Calculated volume per atom and band gap for crystals that contain bromine

For 12 crystals that contain bromine, the volume per atom and band gap were calculated at the PBEsol level in GPAW. The results are tabulated below.

\begin{tabular}{lrr}
\hline
crystal & volume per atom (Å³) & band gap (eV) \\
\hline
Cs5Br4Cl (I4/m) & 45.49 & 4.375 \\
CsCdI2Br (C2) & 37.55 & 1.337 \\
CsCdI2Br (Pmmm) & 37.58 & 1.328 \\
Rb3CrBr6 (I4/mmm) & 38.95 & 1.311 \\
Rb4PtSnBr12 (P-3m1) & 34.35 & 1.276 \\
CsPbIBrCl (Pmmm) & 41.58 & 1.215 \\
In4I2BrCl (Cm) & 31.78 & 0.831 \\
Tl2Ge2I3Br3 (Cm) & 37.26 & 0.545 \\
NbSeBr (F-43m) & 22.78 & 0.000 \\
AuBr (zinc blende) & 28.80 & 0.000 \\
KTiPBr2 (P-6m2) & 27.68 & 0.000 \\
ZnCdAsBr (R3m) & 28.08 & 0.000 \\
\hline
\end{tabular}

In most cases, the crystals with the larger volume per atom also showed the larger band gap. Against the tendency, CsPbIBrCl shows a larger volume per atom than CsCdI2Br (C2) (41.58 Å³ vs. 37.55 Å³), while its band gap is smaller (1.215 eV vs. 1.337 eV). The volume per atom was largest for Cs5Br4Cl (45.49 Å³) and smallest for NbSeBr (22.78 Å³).

It was not determined here whether each crystal could actually be produced. Some existed only as calculated structures.